Minimum optical phonon frequency and electronic permittivity in a set of crystals that contain oxygen

We list 8 crystals that contain oxygen in the table below. Each row shows the minimum optical phonon frequency and electronic permittivity of one crystal. These values were computed with PBEsol in the unnamed code.

```
crystal    structure  min. optical phonon at Γ (cm⁻¹)  electronic relative permittivity
MgTaNbO6     P-42_1m                            -51.7                             5.544
Y2ScAg3O6       C2/m                             32.7                             5.465
SiCO4          P-6m2                           -287.2                             2.352
Zr3TiO8        I-42m                             98.2                             5.782
TiO2            Pbca                            121.7                             7.069
NbSbO4          Pnna                            -38.3                             6.277
NbBiO4           P-1                             48.2                             6.597
Cs3NbO8        I-42m                             34.6                             3.038
```

Where the electronic permittivity is higher, the minimum optical phonon frequency is usually higher too. MgTaNbO6 and Cs3NbO8 go against this tendency. The electronic permittivity of MgTaNbO6 is higher, at 5.544 against 3.038. Yet its minimum optical phonon frequency is lower, at -51.7 cm⁻¹ against 34.6 cm⁻¹. Among these crystals, the electronic permittivity is highest for TiO2 (7.069). It is lowest for SiCO4 (2.352). A negative number in the phonon table does not describe a real vibration. It stands for an imaginary frequency. An imaginary frequency indicates that this form of the structure is not stable.